Computed band gaps for a set of crystals that contain sodium

Listed here are 11 crystals that contain sodium together with their band gaps, as calculated in GPAW 26.7.0 at the HSE06@PBE level. Before these calculations, the structures had been relaxed using PBE. The mean atomic mass given for each crystal follows from its formula alone.

<table>
<tr><th>crystal</th><th>structure</th><th>mean atomic mass (u)</th><th>band gap (eV)</th></tr>
<tr><td>NaHF2</td><td>R-3m</td><td>15.5</td><td>8.991</td></tr>
<tr><td>Na2MgC2O6</td><td>R-3</td><td>17.3</td><td>6.552</td></tr>
<tr><td>Na2BrF</td><td>P4/mmm</td><td>36.2</td><td>5.816</td></tr>
<tr><td>KNa7B4O10</td><td>P1</td><td>18.3</td><td>5.355</td></tr>
<tr><td>RbNaICl</td><td>P4mm</td><td>67.7</td><td>4.599</td></tr>
<tr><td>Na2PtO6</td><td>R-3</td><td>37.5</td><td>2.803</td></tr>
<tr><td>K2NaGaP2</td><td>Ibam</td><td>38.8</td><td>2.006</td></tr>
<tr><td>NaNbSb2O6</td><td>P4mm</td><td>45.5</td><td>1.739</td></tr>
<tr><td>NaBiSe2</td><td>R-3m</td><td>97.5</td><td>1.640</td></tr>
<tr><td>K4Na4Si3GeAs8</td><td>C2</td><td>50.2</td><td>1.456</td></tr>
<tr><td>NaPd2O3</td><td>R-3m</td><td>47.3</td><td>1.436</td></tr>
</table>

The band gap ranges from 1.436 eV for NaPd2O3 to 8.991 eV for NaHF2. There is a broad tendency for the band gap to fall as the mean atomic mass rises, with some exceptions.

The tendency does not hold for RbNaICl and NaNbSb2O6. Although RbNaICl has a higher mean atomic mass (67.7 u, against 45.5 u for NaNbSb2O6), its band gap of 4.599 eV is larger than the 1.739 eV of NaNbSb2O6. NaBiSe2 and NaPd2O3 also run against the trend: NaBiSe2 has the higher mean atomic mass (97.5 u against 47.3 u), yet its band gap of 1.640 eV is larger than that of NaPd2O3 (1.436 eV).